## Computed density, volume per atom and formation energy of crystals of space group Amm2 that contain silver

The following values are calculated, not measured: density, volume per atom and formation energy for 8 crystals of space group Amm2 that contain silver, obtained with PBEsol in VASP 6.6.1.

| crystal | density (g/cm³) | volume per atom (Å³) | formation energy (eV/atom) |
|---|---|---|---|
| AgRu5WMo | 13.137 | 14.1 | 0.1238 |
| In3Ag7Au2 | 11.404 | 18.1 | -0.0043 |
| Cu3Ag3Sn2 | 9.640 | 16.2 | 0.0282 |
| In5Ag3 | 8.726 | 21.4 | 0.0235 |
| InAgSn | 8.430 | 22.4 | -0.0050 |
| Ga5Ag3 | 8.271 | 16.9 | -0.0092 |
| In5Ag3Sn3Sb | 7.423 | 25.6 | 0.0165 |
| AlAgSe2 | 4.942 | 24.6 | -0.4427 |

Crystals with a larger volume per atom tend to have a lower density, although the trend is not strict. One departure from the trend: In5Ag3 has a larger volume per atom than Ga5Ag3 (21.4 Å³ versus 16.9 Å³), while its density is higher (8.726 g/cm³ versus 8.271 g/cm³).

Although In5Ag3 has the larger volume per atom, it is the denser of the two. The reason is its higher mean atomic mass, 112 u compared with 84 u for Ga5Ag3, since density is mean atomic mass over volume per atom. The 4 crystals that contain indium have a mean volume per atom of 21.9 Å³, against 17.9 Å³ for the others. The largest volume per atom in the table belongs to In5Ag3Sn3Sb (25.6 Å³), and the smallest to AgRu5WMo (14.1 Å³).